### Table of elastic constant C33, minimum optical phonon frequency, shear modulus and transverse speed of sound for crystals of space group R3m

This table covers 7 crystals of space group R3m. Their elastic constant C33, minimum optical phonon frequency, shear modulus and transverse speed of sound were obtained from calculations with PBEsol in the unnamed code.

| crystal | C33 (GPa) | min. optical phonon at Γ (cm⁻¹) | shear modulus (GPa) | transverse speed of sound (km/s) |
|---|---|---|---|---|
| ZnS | 148 | 48 | 34.3 | 2.9 |
| ZnTe | 98 | 29 | 23.9 | 2.0 |
| Si9Ge5 | 178 | 46 | 58.1 | 4.1 |
| NaMoSO | 165 | 155 | 56.0 | 3.3 |
| ZnSe | 122 | 37 | 28.4 | 2.3 |
| Mg2BeCd2Te5 | 75 | 20 | 13.9 | 1.7 |
| In4SbAs2P | 100 | 29 | 24.5 | 2.1 |

The order of the crystals by shear modulus follows their order by elastic constant C33 without exception. Along the series ZnS 34.3 GPa, ZnSe 28.4 GPa, ZnTe 23.9 GPa, in which a single element descends one group, each step gives a lower value of the shear modulus.